This page collects the band gaps of 10 crystals of three elements, as calculated with PBE in the unnamed plane-wave code. No calculation is needed for the mean atomic mass, which is fixed by the chemical formula.

| crystal | band gap (eV) | mean atomic mass (u) |
|---|---|---|
| ZrPd3Ge2 (P6mm) | 0.1 | 92.62 |
| K3TaO3 (P6_3/m) | 1.6 | 49.46 |
| K2PtC2 (P-3m1) | 0.9 | 59.46 |
| WMo3Ge8 (Cmmm) | 0.0 | 87.73 |
| NaInTe (Pmmm) | 0.0 | 88.47 |
| Ca2TeSe (P4/mmm) | 1.8 | 71.68 |
| SnBi2O5 (Amm2) | 2.1 | 77.08 |
| TaNbSb3 (cubic perovskite) | 0.0 | 127.83 |
| Ru3TeC (Pm-3m) | 0.0 | 88.56 |
| Cs2ZnH4 (Pnma) | 3.9 | 47.89 |

There is a general tendency here: where the mean atomic mass is higher, the band gap is usually smaller. This does not hold for ZrPd3Ge2 and WMo3Ge8. The mean atomic mass of ZrPd3Ge2 is higher (92.62 u against 87.73 u), but its band gap of 0.1 eV is larger than the 0.0 eV of WMo3Ge8. PBE tends to give band gaps that are smaller than those measured.